# Crystals that contain tin: volume per atom, transverse speed of sound and elastic constant C11

The volume per atom, transverse speed of sound and elastic constant C11 of 10 crystals that contain tin were obtained from WC calculations run in SIESTA, and the results are tabulated here. The mean atomic mass in the table was not a result of the calculations but followed from the formula.

```
crystal	structure	volume per atom (Å³)	transverse speed of sound (km/s)	C11 (GPa)	mean atomic mass (u)
CuPtSn2	P-3m1	19.6	1.826	138.36	124.01
MgHgSn2As4	I-4	28.5	1.924	68.94	95.25
GeSn	P-3m1	29.4	2.018	74.55	95.67
ZnSnSb2	I-42d	31.9	2.023	68.04	106.90
MgSnAs2	I-42d	28.1	2.192	68.68	73.21
Sn2SeS3	R-3m	24.3	2.286	70.45	68.76
ZnSnS2	R-3m	19.8	2.364	108.55	62.05
SnO2	P4_2/mnm	12.4	3.431	209.26	50.24
BaSnO3	cubic perovskite	14.4	3.754	282.52	60.81
MgSnN2	R-3m	11.5	4.455	374.25	42.76
```

No crystal in the table had an elastic constant C11 above that of MgSnN2, which was 374.25 GPa, or below that of ZnSnSb2, which was 68.04 GPa. Where the volume per atom was larger, the elastic constant C11 was usually lower. The tendency did not hold for GeSn and MgSnAs2. GeSn had a volume per atom of 29.4 Å³ and an elastic constant C11 of 74.55 GPa, while MgSnAs2 had 28.1 Å³ and 68.68 GPa, so the larger volume per atom came with the higher elastic constant C11.